## Crystals that contain nitrogen and their calculated shear modulus, elastic constant C44 and volume per atom

In a series of Quantum ESPRESSO calculations with PBEsol, the shear modulus, elastic constant C44 and volume per atom were determined for 14 crystals that contain nitrogen, and the table summarizes the outcome.

<table>
<tr><th>crystal</th><th>structure</th><th>shear modulus (GPa)</th><th>C44 (GPa)</th><th>volume per atom (Å³)</th></tr>
<tr><td>LiNO3</td><td>R-3c</td><td>28.4</td><td>20.6</td><td>9.442</td></tr>
<tr><td>GaInN2</td><td>R3m</td><td>70.0</td><td>59.1</td><td>13.424</td></tr>
<tr><td>LaN</td><td>rock salt</td><td>69.7</td><td>70.3</td><td>18.052</td></tr>
<tr><td>Hf3Si3N8</td><td>R3</td><td>75.6</td><td>71.5</td><td>11.545</td></tr>
<tr><td>YAl2GaN4</td><td>P-42m</td><td>58.4</td><td>74.0</td><td>12.392</td></tr>
<tr><td>Sc3TlN</td><td>Pm-3m</td><td>88.3</td><td>86.8</td><td>17.212</td></tr>
<tr><td>ScAl2InN4</td><td>P-42m</td><td>68.9</td><td>90.9</td><td>12.471</td></tr>
<tr><td>Zr2SN2</td><td>P-3m1</td><td>84.4</td><td>101.2</td><td>14.245</td></tr>
<tr><td>Cr3InN</td><td>Pm-3m</td><td>126.1</td><td>107.9</td><td>11.588</td></tr>
<tr><td>FeN</td><td>zinc blende</td><td>78.7</td><td>111.7</td><td>9.086</td></tr>
<tr><td>ZrTi2TaN4</td><td>P4mm</td><td>168.7</td><td>126.4</td><td>10.286</td></tr>
<tr><td>ScAlGaN3</td><td>I4mm</td><td>156.8</td><td>196.1</td><td>9.733</td></tr>
<tr><td>AlB2N3</td><td>I-4m2</td><td>221.8</td><td>240.0</td><td>7.279</td></tr>
<tr><td>TaN</td><td>WC type</td><td>257.5</td><td>256.7</td><td>10.625</td></tr>
</table>

Crystals with a higher elastic constant C44 tend to have a higher shear modulus as well, although the trend is not strict. Not all crystals follow the trend, as YAl2GaN4 and GaInN2 show. The elastic constant C44 is higher for YAl2GaN4 (74.0 GPa versus 59.1 GPa), but the shear modulus of YAl2GaN4, 58.4 GPa, is lower than that of GaInN2, 70.0 GPa. Of all the crystals listed, TaN shows the highest elastic constant C44 (256.7 GPa) and LiNO3 the lowest (20.6 GPa).